Debye temperature, minimum optical phonon frequency, Poisson's ratio and longitudinal speed of sound of crystals that contain carbon

MACE-MPA-0 calculations with MACE 0.3.16 were performed for 16 crystals that contain carbon, and the resulting Debye temperature, minimum optical phonon frequency, Poisson's ratio and longitudinal speed of sound are given in the table.

| crystal | structure | elastic Debye temperature (K) | min. optical phonon at Γ (cm⁻¹) | Poisson's ratio | longitudinal speed of sound (km/s) |
|---|---|---|---|---|---|
| Si3C2O10 | C2 | 484.4 | 61 | 0.1597 | 5.8 |
| Hf2TiCN2 | I4mm | 591.2 | 118 | 0.2409 | 6.9 |
| B2TeC | I-42d | 630.0 | 173 | 0.2447 | 7.5 |
| Ti2NbCN2 | Imm2 | 786.8 | 149 | 0.2482 | 8.9 |
| TaNb2C3 | P-3m1 | 649.6 | 100 | 0.2687 | 7.8 |
| ZrAlWC | P6_3mc | 416.6 | 56 | 0.2692 | 5.5 |
| Ta2NbMoC4 | C2/m | 608.0 | -39 | 0.2757 | 7.4 |
| TaVC2 | P-3m1 | 613.7 | 116 | 0.2818 | 7.4 |
| MoSiC2 | R3m | 582.3 | 141 | 0.2833 | 7.2 |
| TiV2C2 | R-3m | 734.7 | 172 | 0.2902 | 9.0 |
| Nb2VCN2 | P-3m1 | 645.4 | 88 | 0.2903 | 7.8 |
| Ga4C | R-3m | 225.1 | 20 | 0.3193 | 3.5 |
| Ge4SnC | P2_1 | 254.0 | 57 | 0.3397 | 4.2 |
| Nb6AlSnC2 | Fm-3m | 369.6 | -67 | 0.3527 | 5.8 |
| Hf2Nb3C2N3 | Imm2 | 412.9 | 52 | 0.3765 | 6.2 |
| Nb3CO2 | P-3m1 | 406.2 | 68 | 0.3875 | 6.3 |

- The upper end of the minimum optical phonon frequency range is occupied by B2TeC (173 cm⁻¹) and the lower end by Nb6AlSnC2 (-67 cm⁻¹).
- A broad positive correlation between Debye temperature and minimum optical phonon frequency is observed, with a higher Debye temperature mostly going together with a higher minimum optical phonon frequency.
- This tendency is not followed by Ta2NbMoC4 and Nb3CO2. Although the Debye temperature of Ta2NbMoC4 is higher (608.0 K against 406.2 K), its minimum optical phonon frequency of -39 cm⁻¹ is lower than the 68 cm⁻¹ of Nb3CO2.
- A similar exception is presented by Nb2VCN2 and MoSiC2. For Nb2VCN2, a higher Debye temperature was calculated (645.4 K, compared with 582.3 K for MoSiC2), but the minimum optical phonon frequency obtained for Nb2VCN2 (88 cm⁻¹) is lower than that of MoSiC2, which amounts to 141 cm⁻¹.
- Although the Debye temperatures of Ta2NbMoC4 and TaVC2 are almost equal, at 608.0 K and 613.7 K, their minimum optical phonon frequencies differ markedly, at -39 cm⁻¹ and 116 cm⁻¹.

The occurrence of negative values among the tabulated phonon frequencies corresponds to imaginary modes, from which it is concluded that the structure is not stable in this form.